**Crystals that contain platinum: mean nearest-neighbour distance, density and density of states near the Fermi level**

The following table collects the calculated mean nearest-neighbour distance, density and density of states near the Fermi level of 8 crystals that contain platinum. The calculations were carried out in SIESTA 5.4.2 at the PBE level. The column of mean atomic masses does not derive from the calculations. It follows from the composition given by the formula.

```
crystal,structure,mean nearest-neighbour distance (Å),density (g/cm³),mean atomic mass (u),DOS within 0.2 eV of the Fermi level (states/eV per atom)
Al2CoPt2,Imm2,2.4968,11.86,100.6,0.671
CuPtGe2,Pnnm,2.5484,9.91,101.0,0.343
Ga2PdPt,P4/mmm,2.7188,11.83,110.2,0.342
PtRu3,Imm2,2.6736,14.52,124.6,1.142
CoPt2Rh,C2/m,2.6972,15.97,138.0,1.339
Pt2SiPb,Pmc2_1,2.5247,12.62,156.4,0.432
CaPt5,P6/mmm,2.7649,15.19,169.2,0.616
SrPt5,P6/mmm,2.7844,15.42,177.2,0.631
```

With respect to the density of states near the Fermi level, the extremes are CoPt2Rh at 1.339 states/eV per atom and Ga2PdPt at 0.342 states/eV per atom. The density of states near the Fermi level and the density tend to rise together across the table. An exception is Al2CoPt2 compared with CaPt5. Although Al2CoPt2 has the higher density of states near the Fermi level, 0.671 states/eV per atom against 0.616 states/eV per atom, its density of 11.86 g/cm³ is lower than the 15.19 g/cm³ of CaPt5.